This table holds density of states near the Fermi level and work function of 9 films with (010) faces, all worked out by calculation in VASP 6.6.1 with PBEsol. Relaxation of the structures was done first, with PBE.

| crystal | crystal structure | film | DOS within 0.2 eV of the Fermi level (states/eV per atom) | work function (eV) |
|---|---|---|---|---|
| TaMo(010) | Cmmm | 14.0 Å | 0.790 | 4.7 |
| TaNbAsP(010) | Imm2 | 6.9 Å | 0.542 | 4.8 |
| TiVCo2Si2(010) | P2_1/m | 5.5 Å | 1.351 | 4.7 |
| NbW2Mo(010) | Imm2 | 4.5 Å | 1.242 | 4.6 |
| W2Si3Ge(010) | Amm2 | 11.5 Å | 0.566 | 4.4 |
| ZrTiSi2(010) | Pmc2_1 | 15.5 Å | 0.637 | 3.8 |
| WMoC(010) | Pna2_1 | 12.2 Å | 0.588 | 4.3 |
| CuSe2(010) | Pnnm | 9.3 Å | 0.519 | 5.2 |
| TiW5(010) | Cmmm | 6.7 Å | 0.926 | 5.0 |

Of the crystals listed, CuSe2(010) has the largest work function (5.2 eV). The smallest belongs to ZrTiSi2(010) (3.8 eV). The work function and the density of states near the Fermi level appear unrelated across this table.